**The shear modulus, bulk modulus and Drude plasma energy of crystals of two elements from calculation**

Calculations with VASP at the optB86b-vdW level supply the shear modulus, bulk modulus and Drude plasma energy of the 6 crystals of two elements assembled in the table.

```
crystal  structure  shear modulus (GPa)  bulk modulus (GPa)  Drude plasma energy (eV)
CaPd     CsCl type                22.31                  62                      4.64
CuPd     CsCl type                49.87                 170                      5.83
AlCo     CsCl type               113.31                 187                      4.00
CuIr        P4/mmm                74.14                 239                      7.38
NbIr        P4/mmm               114.01                 272                      7.81
HfN      rock salt               164.21                 283                      9.20
```

At one end of the range of Drude plasma energies stands HfN with 9.20 eV, at the other AlCo with 4.00 eV. The data suggest that the bulk modulus is generally higher in crystals whose Drude plasma energy is higher. One pair that goes against it is CaPd and AlCo. Although CaPd has the higher Drude plasma energy, 4.64 eV compared with 4.00 eV, its bulk modulus of 62 GPa is lower than the 187 GPa of AlCo.